## Point defects in crystals that contain oxygen: distance to the site's neighbours and change in volume per atom

So we have 12 point defects in crystals that contain oxygen. For each, the table shows the distance to the site's neighbours and change in volume per atom, calculated with SevenNet-0+D3(BJ). The code was SevenNet.

```
crystal    crystal structure                      defect  mean distance to neighbours (Å)  change in volume (%)
Ba2H3NO6               P-62m  Na-doped, cell of 24 atoms                             2.82                  −4.6
BaZrO3      cubic perovskite                      25% Nb                             2.05                  −1.8
HfNb3O6                  R-3  Zr-doped, cell of 40 atoms                             2.12                   0.4
HfO2                  P2_1/c                    12.5% Zr                             2.17                   0.6
LaSc2AlO6                 R3  Ga-doped, cell of 40 atoms                             2.05                   0.8
MgTiO3                   R-3                     16.7% N                             2.09                   2.0
LiTaO3                   R3c  Hg-doped, cell of 70 atoms                             2.45                   2.0
Sr3As2O8                R-3m  Sn-doped, cell of 26 atoms                             1.94                   3.7
AlBiO3                   R3c  Hg-doped, cell of 40 atoms                             2.30                   3.9
BaTiO3                  Amm2                    8.33% Cl                             2.38                   6.7
ZrTiPb2O6               Pmm2                     8.33% P                             2.66                   7.1
MgO2                    Pa-3                    12.5% Cl                             1.94                   9.0
```

What about the change in volume per atom and the distance to the site's neighbours? In this table I don't see a clear link between them. Split the table. The 3 crystals that contain titanium have a mean change in volume per atom of 5.3 %. The others have 1.6 %.